Listed here are 14 crystals of space group P-6m2 together with their formation energy, density of states near the Fermi level and mean nearest-neighbour distance. The calculations used LDA as implemented in CP2K 2026.2.

| crystal | formation energy (eV/atom) | DOS within 0.2 eV of the Fermi level (states/eV per atom) | mean nearest-neighbour distance (Å) |
|---|---|---|---|
| MoBiBr | 0.134 | 1.108 | 2.748 |
| MoSbBr | 0.021 | 1.034 | 2.698 |
| MoAsBr | -0.100 | 0.897 | 2.588 |
| Cd4As2Se | -0.062 | 0.084 | 2.557 |
| MoPBr | -0.141 | 0.844 | 2.518 |
| Ti2P4Te | 0.061 | 0.502 | 2.377 |
| Co2AsP | -0.438 | 0.583 | 2.295 |
| Ti4AlGaC2 | -0.821 | 0.323 | 2.257 |
| In2CdSnO6 | -1.474 | 0.095 | 2.060 |
| Mg2MoN2F | -1.332 | 0.284 | 1.999 |
| Al2CdSnO6 | -1.813 | 0.102 | 1.976 |
| ZnGa2GeO6 | -1.748 | 0.069 | 1.865 |
| In2B2AsN3 | 0.479 | 0.287 | 1.851 |
| ZnAl2GeO6 | -2.257 | 0.076 | 1.836 |

MoBiBr and ZnAl2GeO6 mark the two ends of the range in mean nearest-neighbour distance, with 2.748 Å and 1.836 Å. Crystals with a higher density of states near the Fermi level mostly have a larger mean nearest-neighbour distance as well. Compare Ti4AlGaC2 with Cd4As2Se. Ti4AlGaC2 has the higher density of states near the Fermi level, 0.323 states/eV per atom against 0.084 states/eV per atom, and still its mean nearest-neighbour distance of 2.257 Å is smaller than the 2.557 Å of Cd4As2Se. MoPBr 2.518 Å, MoAsBr 2.588 Å, MoSbBr 2.698 Å, MoBiBr 2.748 Å: one element steps down its group, and the mean nearest-neighbour distance goes up with each step.